### Crystals of space group P2_1 compared by mean nearest-neighbour distance and formation energy

For 16 crystals of space group P2_1, the mean nearest-neighbour distance and formation energy shown below come from calculations with r2SCAN, run in VASP 6.6.1. Mean atomic mass comes straight from the formula rather than from the calculations.

| crystal | mean atomic mass (u) | mean nearest-neighbour distance (Å) | formation energy (eV/atom) |
|---|---|---|---|
| Ni2Sb2PCl | 71 | 2.372 | −0.25 |
| PdRuSi2 | 66 | 2.455 | −0.55 |
| NiPdSi2 | 55 | 2.395 | −0.28 |
| ZrTiO4 | 34 | 1.992 | −3.53 |
| CrMoSi2 | 51 | 2.363 | −0.17 |
| Ru2SiGe | 76 | 2.413 | −0.45 |
| ZrHfO4 | 56 | 2.078 | −3.87 |
| Sn2PN3 | 52 | 1.787 | 0.36 |
| SiGeO4 | 27 | 1.632 | −2.39 |
| CoPdSi2 | 55 | 2.380 | −0.32 |
| CoNiSi2 | 43 | 2.312 | −0.46 |
| Zn3MoN4 | 44 | 1.879 | −0.24 |
| Pt2Sb2PCl | 117 | 2.511 | −0.44 |
| HfWO4 | 71 | 2.057 | −2.78 |
| CoPtSi2 | 78 | 2.340 | −0.35 |
| SiGeP2O | 36 | 1.917 | −0.65 |

Where the mean nearest-neighbour distance is larger, the mean atomic mass is mostly higher too. PdRuSi2 and CoPtSi2 go against this tendency. PdRuSi2 has the larger mean nearest-neighbour distance (2.455 Å against 2.340 Å), yet its mean atomic mass is lower than that of CoPtSi2: 66 u compared with 78 u. Likewise, the mean nearest-neighbour distance of NiPdSi2 is larger than that of HfWO4, 2.395 Å compared with 2.057 Å, and still its mean atomic mass is lower: 55 u for NiPdSi2, 71 u for HfWO4. Looking at mean nearest-neighbour distance alone, Pt2Sb2PCl leads with 2.511 Å, and SiGeO4 trails with 1.632 Å.